Table of computed minimum optical phonon frequency and bulk modulus for crystals of space group Pm-3m

The following table presents the minimum optical phonon frequency and bulk modulus of 7 crystals of space group Pm-3m, as calculated with MACE-MPA-0 using MACE 0.3.16.

| crystal | min. optical phonon at Γ (cm⁻¹) | bulk modulus (GPa) |
|---|---|---|
| Ba3ZnO | 36 | 27 |
| Sr3ZnO | 54 | 31 |
| Ti3AlSi | -146 | 98 |
| Cu3HgC | 81 | 118 |
| GdNi3B | -75 | 132 |
| Fe3ReN | 17 | 194 |
| HfTa3C4 | 132 | 354 |

The values of the bulk modulus span the interval between 27 GPa, found for Ba3ZnO, and 354 GPa, found for HfTa3C4. The bulk modulus does not follow the minimum optical phonon frequency in any recognizable way across the crystals listed. The phonon frequencies are tabulated with imaginary values shown as negative. An imaginary frequency signifies that this form of the structure is not stable.